# Computed effective electron mass and band gap for crystals of space group I4/mmm

Listed here are 7 crystals of space group I4/mmm together with their effective electron mass and band gap. All values were obtained from LDA calculations carried out in Quantum ESPRESSO. For the relaxation of the structures, which was done first, PBEsol was used.

```
crystal    electron mass (mₑ)  band gap (eV)
Rb3Ca2Cl7               0.421           4.61
Ca2SiO4                 0.606           4.20
CaO2                    1.347           2.84
BaO2                    0.553           2.03
KAgO                    0.551           1.51
KCuO                    0.542           1.24
Na2MnF4                 0.560           0.87
```

Among these crystals, Rb3Ca2Cl7 shows the largest band gap (4.61 eV), while Na2MnF4 shows the smallest (0.87 eV). For the crystals listed, the effective electron mass varies without any clear dependence on the band gap.